# Electron affinity, minimum direct gap and ionisation energy of films that contain carbon

For each of 9 films that contain carbon the table gives electron affinity, minimum direct gap and ionisation energy from LDA calculations run in VASP. Relaxation of the structures had been done earlier, with PBEsol.

<table>
<tr><th>crystal</th><th>crystal structure</th><th>film</th><th>electron affinity (eV)</th><th>minimum direct gap (eV)</th><th>ionisation energy (eV)</th></tr>
<tr><td>Sr2Li2TeC(100)</td><td>Pmn2_1</td><td>8.2 Å</td><td>2.441</td><td>0.29</td><td>2.709</td></tr>
<tr><td>SnC(110)</td><td>zinc blende</td><td>7.1 Å, H-capped</td><td>2.639</td><td>2.18</td><td>4.736</td></tr>
<tr><td>ZrSiC2(11-20)</td><td>R3m</td><td>6.6 Å</td><td>3.194</td><td>0.86</td><td>3.907</td></tr>
<tr><td>HfSiC2(11-20)</td><td>R3m</td><td>9.8 Å</td><td>3.273</td><td>0.90</td><td>4.037</td></tr>
<tr><td>TiC(110)</td><td>zinc blende</td><td>6.7 Å</td><td>3.741</td><td>0.48</td><td>4.042</td></tr>
<tr><td>VAlC2(11-20)</td><td>R3m</td><td>6.5 Å</td><td>4.161</td><td>0.69</td><td>4.689</td></tr>
<tr><td>GeSnPbC(11-20)</td><td>P3m1</td><td>4.0 Å</td><td>4.256</td><td>0.47</td><td>4.672</td></tr>
<tr><td>SnGeSiC(11-20)</td><td>P3m1</td><td>3.7 Å</td><td>4.306</td><td>0.71</td><td>5.003</td></tr>
<tr><td>Si3GeC2(100)</td><td>Imm2</td><td>9.6 Å</td><td>4.944</td><td>0.63</td><td>5.504</td></tr>
</table>

In this table, a higher ionisation energy usually comes with a larger electron affinity. An exception: SnC(110) has a higher ionisation energy than TiC(110) (4.736 eV against 4.042 eV), yet its electron affinity is smaller (2.639 eV against 3.741 eV). Of all entries, Si3GeC2(100) reaches the largest electron affinity, 4.944 eV, while Sr2Li2TeC(100) has the smallest electron affinity, 2.441 eV. Although SnC(110) and VAlC2(11-20) almost match in ionisation energy, at 4.736 eV and 4.689 eV, their electron affinities differ clearly, at 2.639 eV and 4.161 eV. Crystals that contain germanium (3 in the table) average 4.502 eV in electron affinity, while the others average 3.241 eV.